# Calculated band gap, formation energy and volume per atom: crystals of space group I4/mmm that contain bismuth

The table below collects the band gap, formation energy and volume per atom for 8 crystals of space group I4/mmm that contain bismuth, computed with r2SCAN in VASP. As for the mean atomic mass, that's read straight off the formula rather than computed.

| crystal | mean atomic mass (u) | band gap (eV) | formation energy (eV/atom) | volume per atom (Å³) |
|---|---|---|---|---|
| HgBi3 | 207 | 0.000 | 0.1917 | 29.919 |
| Na2SnBi5 | 151 | 0.000 | -0.0947 | 29.449 |
| Na5Sr2Bi3 | 92 | 0.412 | -0.6618 | 34.944 |
| Rb5Sr2Bi3 | 123 | 0.237 | -0.6939 | 47.658 |
| Cs5Sr2Bi3 | 147 | 0.284 | -0.7040 | 51.433 |
| K5Sr2Bi3 | 100 | 0.430 | -0.7125 | 43.864 |
| Sr2Bi | 128 | 0.000 | -0.9440 | 39.519 |
| Ba2Bi | 161 | 0.000 | -0.9956 | 45.331 |

There is no simple group trend here. Moving one element down its column of the periodic table, the band gap changes direction along the way: Na5Sr2Bi3 0.412 eV, K5Sr2Bi3 0.430 eV, Rb5Sr2Bi3 0.237 eV, Cs5Sr2Bi3 0.284 eV. There's a trend here: go to a higher mean atomic mass and the band gap tends to be smaller. Take Cs5Sr2Bi3 and Rb5Sr2Bi3, though. The mean atomic mass of Cs5Sr2Bi3 is higher, 147 u to 123 u, but its band gap, at 0.284 eV, is larger than the 0.237 eV of Rb5Sr2Bi3. The 5 crystals that contain strontium have a mean band gap of 0.273 eV, and the rest a mean of 0.000 eV.